# Log entry, films with (100) faces: surface energy, mean nearest-neighbour distance, ionisation energy and band gap

We ran r2SCAN calculations in the unnamed code on 9 films with (100) faces and collected their surface energy, mean nearest-neighbour distance, ionisation energy and band gap in the table below.

```
crystal         crystal structure    film  surface energy (J/m²)  mean nearest-neighbour distance (Å)  ionisation energy (eV)  band gap (eV)
LiGeBO4(100)                  I-4   4.5 Å                    1.5                                 1.56                     7.5            2.8
SiC(100)                     C2/m  10.0 Å                    1.3                                 1.72                     4.3            1.0
TiSiO4(100)                  Cmmm  12.6 Å                    0.8                                 1.77                     7.9            1.6
KNa2AsO4(100)               I-42m   5.7 Å                    0.5                                 1.93                     6.2            4.0
SrTiO3(100)                I4/mcm  11.1 Å                    1.2                                 1.99                     6.5            2.9
Ag2S3(100)                   Fdd2  12.0 Å                    0.5                                 2.22                     5.6            1.3
AlAgHg2S4(100)              I-42m   5.8 Å                    0.4                                 2.30                     6.6            2.4
CuSbS2(100)                  Pnma  15.0 Å                    0.5                                 2.34                     5.1            0.3
Ag2SiSe3(100)              Cmc2_1  18.0 Å                    0.1                                 2.38                     5.6            1.4
```

The ionisation energy and the band gap mostly rise together here, with a few crystals out of step. An exception to watch for is TiSiO4(100). Its ionisation energy of 7.9 eV is above the 6.2 eV of KNa2AsO4(100), and still its band gap (1.6 eV) is smaller than that of KNa2AsO4(100) (4.0 eV). The 4 crystals that contain oxygen have a mean band gap of 2.8 eV. The others average 1.3 eV.